Minimum optical phonon frequency, lattice thermal conductivity at 300 K and elastic constant C13 calculated for crystals that contain nitrogen

For 14 crystals that contain nitrogen we have calculated the minimum optical phonon frequency, lattice thermal conductivity at 300 K and elastic constant C13 with PET-OMAD-S, using UPET, and the results are collected in the following table.

| crystal | min. optical phonon at Γ (cm⁻¹) | lattice thermal conductivity at 300 K (W/(m K)) | C13 (GPa) |
|---|---|---|---|
| ScGaInN3 (P3m1) | 111.74 | 5 | 98.1 |
| Ca2ZnN2 (I4/mmm) | 154.34 | 9 | 41.7 |
| YSc3InN5 (R3m) | 92.75 | 9 | 90.5 |
| YSc2InN4 (R-3m) | 101.19 | 9 | 87.9 |
| Sc2GaN3 (P-3m1) | 117.13 | 10 | 100.2 |
| Sc2InN3 (P-3m1) | 124.57 | 11 | 103.2 |
| ScAl2InN4 (R-3m) | 113.38 | 11 | 78.3 |
| Al3As2N (I-4m2) | 83.73 | 15 | 71.8 |
| Sc2AlN3 (P-3m1) | 186.93 | 20 | 104.6 |
| ScInN2 (P-4m2) | 154.82 | 56 | 116.2 |
| ScAl2Ga3N6 (P-4m2) | 93.51 | 68 | 140.4 |
| MgAl2GeN4 (I-4) | 258.05 | 80 | 136.1 |
| ScAl2N3 (I-4m2) | 209.76 | 103 | 144.2 |
| B3AsN2 (I-4m2) | 277.64 | 109 | 138.3 |

The lattice thermal conductivity at 300 K spans a range from 5 W/(m K) for ScGaInN3 up to 109 W/(m K) for B3AsN2. A higher elastic constant C13 mostly goes together with a higher lattice thermal conductivity at 300 K in this table, although some crystals depart from this. Compare ScGaInN3 with Al3As2N. The elastic constant C13 is 98.1 GPa for ScGaInN3 and 71.8 GPa for Al3As2N, so that of ScGaInN3 is higher. Even so, the lattice thermal conductivity at 300 K of ScGaInN3, 5 W/(m K), is lower than that of Al3As2N, 15 W/(m K). If we separate the 6 crystals that contain indium from the rest, the mean lattice thermal conductivity at 300 K is 17 W/(m K) in the first group and 52 W/(m K) in the second. Along the series Sc2AlN3 20 W/(m K), Sc2GaN3 10 W/(m K), Sc2InN3 11 W/(m K), in which a single element moves down its group, the lattice thermal conductivity at 300 K does not change monotonically.